**The transverse speed of sound, minimum optical phonon frequency and bulk modulus of crystals that contain phosphorus**

The table below lists the transverse speed of sound, minimum optical phonon frequency and bulk modulus of 11 crystals that contain phosphorus, all calculated with PET-OMat-S in UPET 0.3.1.

<table>
<tr><th>crystal</th><th>transverse speed of sound (km/s)</th><th>min. optical phonon at Γ (cm⁻¹)</th><th>bulk modulus (GPa)</th></tr>
<tr><td>Ga2InBi2P (I-4m2)</td><td>1.62</td><td>23.9</td><td>39</td></tr>
<tr><td>Si3P4 (P-43m)</td><td>4.65</td><td>167.4</td><td>71</td></tr>
<tr><td>Al2Ga2InP5 (I-4m2)</td><td>3.53</td><td>66.0</td><td>75</td></tr>
<tr><td>B4PN3 (Pm)</td><td>8.55</td><td>270.6</td><td>272</td></tr>
<tr><td>Al4SbAs2P (Pmm2)</td><td>3.29</td><td>69.0</td><td>65</td></tr>
<tr><td>Cd2SiSnP4 (I-4)</td><td>2.76</td><td>61.3</td><td>63</td></tr>
<tr><td>AlIn2Sb2P (P3m1)</td><td>2.21</td><td>31.6</td><td>45</td></tr>
<tr><td>GaBP2 (P3m1)</td><td>4.48</td><td>125.3</td><td>102</td></tr>
<tr><td>AlP (wurtzite)</td><td>4.48</td><td>102.9</td><td>83</td></tr>
<tr><td>Ga6As4PN (Pmm2)</td><td>2.91</td><td>56.4</td><td>69</td></tr>
<tr><td>AlGaPN (Pmc2_1)</td><td>4.25</td><td>106.8</td><td>114</td></tr>
</table>

The transverse speed of sound spans from 1.62 km/s for Ga2InBi2P up to 8.55 km/s for B4PN3. Where the transverse speed of sound is higher, the minimum optical phonon frequency is mostly higher too. An exception to the tendency is found in Al2Ga2InP5 and Al4SbAs2P, where the transverse speed of sound is higher for Al2Ga2InP5 (3.53 km/s versus 3.29 km/s) while the minimum optical phonon frequency of Al2Ga2InP5 is lower (66.0 cm⁻¹ versus 69.0 cm⁻¹). Averaged over the 3 crystals that contain indium, the transverse speed of sound is 2.45 km/s. For the remaining crystals the mean is 4.42 km/s.